For 18 crystals that contain arsenic, the minimum direct gap and mean nearest-neighbour distance were computed with r2SCAN+D3(BJ) in VASP, and the results appear in the table. The mean atomic mass in the table was not a result of the calculations. It followed directly from the chemical formula.

```
crystal     structure  mean atomic mass (u)  minimum direct gap (eV)  mean nearest-neighbour distance (Å)
Ga5As2P3          R3m                  59.1                    1.494                               2.3706
InB3As2N2        Imm2                  40.6                    1.244                               1.7754
Al2AsP            R3m                  40.0                    2.603                               2.3821
Ca3AsPO8          R3m                  27.2                    5.415                               1.7684
As2O3            Fdd2                  39.6                    3.812                               1.7823
RbMg2AsSe       I-4m2                  57.6                    1.127                               2.6582
AlSbAs2        Pmn2_1                  74.6                    1.124                               2.4927
GaAlAs2            Cm                  61.6                    1.499                               2.4409
Al3Sb2As        I-4m2                  66.6                    1.318                               2.5721
InBSbAs           R3m                  80.6                    0.315                               2.2800
AlBAs2           Pmm2                  46.9                    0.780                               2.0624
AlB3AsN3         Pmm2                  22.0                    1.153                               1.5553
LiBeAs         P4/nmm                  30.3                    1.779                               2.4112
RbCa2AsSe       I-4m2                  63.9                    1.133                               2.9106
AlB3As4          Pmm2                  44.9                    0.461                               2.0033
AlIn4As3P2        R3m                  77.3                    0.760                               2.5342
GaB3As2N2        Imm2                  35.0                    1.362                               1.7624
BAs              R-3m                  42.9                    2.375                               1.9054
```

Among these crystals, RbCa2AsSe had the largest mean nearest-neighbour distance, at 2.9106 Å, and AlB3AsN3 the smallest, at 1.5553 Å. Crystals with a higher mean atomic mass mostly had a larger mean nearest-neighbour distance as well. A counterexample came from InBSbAs and RbMg2AsSe: with 80.6 u the mean atomic mass of InBSbAs was higher than the 57.6 u of RbMg2AsSe, but its mean nearest-neighbour distance of 2.2800 Å was smaller than 2.6582 Å. Al2AsP and As2O3 had nearly the same mean atomic mass, 40.0 u and 39.6 u, but clearly different mean nearest-neighbour distances: 2.3821 Å and 1.7823 Å.